Crystals of space group P-43m: elastic constant C11, minimum direct gap, lattice parameter a and Debye temperature from calculation

Using SIESTA 5.4.2 at the AM05 level, the elastic constant C11, minimum direct gap, lattice parameter a and Debye temperature were worked out for 8 crystals of space group P-43m, as the table shows.

```
crystal,C11 (GPa),minimum direct gap (eV),a (Å),elastic Debye temperature (K)
NbCu3Te4,60,1.43,5.94,207.3
Mg3ZnSe4,66,2.30,5.91,253.2
ZnCd3Se4,72,0.84,5.97,197.4
NbCu3Se4,75,1.86,5.66,235.1
GaIn3P4,100,0.87,5.80,320.4
NbCu3S4,100,2.15,5.47,306.2
AlB3P4,243,0.87,4.81,834.3
GaB3P4,257,0.31,4.79,784.0
```

Among these crystals, GaB3P4 had the highest elastic constant C11, at 257 GPa, and NbCu3Te4 the lowest, at 60 GPa. Crystals with a larger lattice parameter a mostly had a lower elastic constant C11. The tendency did not hold for ZnCd3Se4 and NbCu3Te4. Although ZnCd3Se4 had the larger lattice parameter a, 5.97 Å against 5.94 Å, its elastic constant C11 was higher (72 GPa against 60 GPa).